## Iron-doped crystals, calculated change in volume per atom, distance to the site's neighbours and substitution energy

The table lists change in volume per atom, distance to the site's neighbours and substitution energy for 18 iron-doped crystals, calculated with SevenNet-l3i5 in SevenNet.

```json
[
  {"crystal": "CuAu2", "crystal structure": "P-3m1", "defect": "Fe-doped, cell of 27 atoms", "change in volume (%)": -0.18, "mean distance to neighbours (Å)": 2.81, "substitution energy (eV)": 0.924},
  {"crystal": "Al2Ru", "crystal structure": "I4/mmm", "defect": "Fe-doped, −0.5% biaxial strain in the (001) plane, cell of 27 atoms", "change in volume (%)": -0.53, "mean distance to neighbours (Å)": 2.77, "substitution energy (eV)": 1.244},
  {"crystal": "CdTe", "crystal structure": "zinc blende", "defect": "Fe-doped, cell of 32 atoms", "change in volume (%)": -1.17, "mean distance to neighbours (Å)": 2.72, "substitution energy (eV)": 1.578},
  {"crystal": "Cu2Sb", "crystal structure": "P4/nmm", "defect": "Fe-doped, cell of 24 atoms", "change in volume (%)": -0.27, "mean distance to neighbours (Å)": 2.71, "substitution energy (eV)": 0.488},
  {"crystal": "Al13Os4", "crystal structure": "C2/m", "defect": "Fe-doped, cell of 34 atoms", "change in volume (%)": -1.21, "mean distance to neighbours (Å)": 2.70, "substitution energy (eV)": 0.399},
  {"crystal": "Ru", "crystal structure": "fcc", "defect": "Fe-doped, cell of 27 atoms", "change in volume (%)": -0.75, "mean distance to neighbours (Å)": 2.69, "substitution energy (eV)": 0.903},
  {"crystal": "AlRu", "crystal structure": "CsCl type", "defect": "Fe-doped, cell of 32 atoms", "change in volume (%)": -0.28, "mean distance to neighbours (Å)": 2.63, "substitution energy (eV)": 0.798},
  {"crystal": "Co4Si3Ge", "crystal structure": "R3", "defect": "Fe-doped, cell of 32 atoms", "change in volume (%)": 0.02, "mean distance to neighbours (Å)": 2.57, "substitution energy (eV)": 0.289},
  {"crystal": "Co3Ru", "crystal structure": "P6_3/mmc", "defect": "Fe-doped, cell of 24 atoms", "change in volume (%)": -0.29, "mean distance to neighbours (Å)": 2.55, "substitution energy (eV)": -0.028},
  {"crystal": "TiAlNi2", "crystal structure": "Heusler", "defect": "Fe-doped, cell of 32 atoms", "change in volume (%)": -0.21, "mean distance to neighbours (Å)": 2.54, "substitution energy (eV)": 1.704},
  {"crystal": "Ni2Ge", "crystal structure": "P6_3/mmc", "defect": "Fe-doped, cell of 36 atoms", "change in volume (%)": -0.13, "mean distance to neighbours (Å)": 2.54, "substitution energy (eV)": 0.490},
  {"crystal": "MnGaCo2", "crystal structure": "Heusler", "defect": "Fe-doped, cell of 32 atoms", "change in volume (%)": 0.30, "mean distance to neighbours (Å)": 2.50, "substitution energy (eV)": 0.497},
  {"crystal": "NiPd2RuGe2", "crystal structure": "P-4m2", "defect": "Fe-doped, cell of 24 atoms", "change in volume (%)": -1.36, "mean distance to neighbours (Å)": 2.50, "substitution energy (eV)": 0.047},
  {"crystal": "Ni", "crystal structure": "fcc", "defect": "Fe-doped, cell of 27 atoms", "change in volume (%)": 0.08, "mean distance to neighbours (Å)": 2.48, "substitution energy (eV)": -0.410},
  {"crystal": "Sn2SeS3", "crystal structure": "Ima2", "defect": "Fe-doped, cell of 24 atoms", "change in volume (%)": -3.06, "mean distance to neighbours (Å)": 2.34, "substitution energy (eV)": 0.493},
  {"crystal": "CoNi3Si8", "crystal structure": "Cmmm", "defect": "Fe-doped, cell of 24 atoms", "change in volume (%)": -0.88, "mean distance to neighbours (Å)": 2.32, "substitution energy (eV)": -0.690},
  {"crystal": "TiMoN2", "crystal structure": "P6_3/mmc", "defect": "Fe-doped, cell of 32 atoms", "change in volume (%)": -1.54, "mean distance to neighbours (Å)": 2.10, "substitution energy (eV)": 2.861},
  {"crystal": "AlIn3N4", "crystal structure": "P-43m", "defect": "Fe-doped, cell of 32 atoms", "change in volume (%)": 0.75, "mean distance to neighbours (Å)": 1.98, "substitution energy (eV)": 3.815}
]
```

Distance to the site's neighbours and substitution energy show no clear relation in this table. Of all entries, Fe-doped AlIn3N4 has the highest substitution energy and Fe-doped CoNi3Si8 the lowest substitution energy, at 3.815 eV and -0.690 eV. The defects are neutral, and their energies refer to atoms exchanged with the pure elements.